# Table of band gap and mean nearest-neighbour distance: crystals of space group R3m that contain selenium

Calculated values of band gap and mean nearest-neighbour distance are given below for 19 crystals of space group R3m that contain selenium. All calculations used PBEsol and were run in SIESTA 5.4.2.

| crystal | band gap (eV) | mean nearest-neighbour distance (Å) |
|---|---|---|
| CoPtSeO | 0.0 | 2.05 |
| CoPdSeO | 0.0 | 2.06 |
| LiBSe2 | 0.0 | 2.11 |
| Zn4PbSeS4 | 0.6 | 2.41 |
| Zn3CdSe4 | 0.9 | 2.48 |
| Mg5Se2S3 | 2.6 | 2.49 |
| Zn4Te3Se | 0.7 | 2.58 |
| Cd2Hg3Se2S3 | 0.0 | 2.58 |
| MgSe | 2.6 | 2.59 |
| Hg4TeSeS2 | 0.0 | 2.61 |
| MgHgSe2 | 0.4 | 2.62 |
| Zn3Cd2Te3Se2 | 0.3 | 2.63 |
| CdSe | 0.6 | 2.64 |
| Cd2Hg3Te2Se3 | 0.0 | 2.71 |
| CdHgTeSe | 0.0 | 2.71 |
| Cd4Te3Se | 0.4 | 2.75 |
| Hg4Te3Se | 0.0 | 2.76 |
| CuGe4Te2Se3 | 0.0 | 2.78 |
| NaBiTeSe | 1.2 | 3.03 |

In this table there is no clear relationship between band gap and mean nearest-neighbour distance. Down one group of the periodic table, the mean nearest-neighbour distance climbs step by step: Zn4Te3Se 2.58 Å, Cd4Te3Se 2.75 Å, Hg4Te3Se 2.76 Å.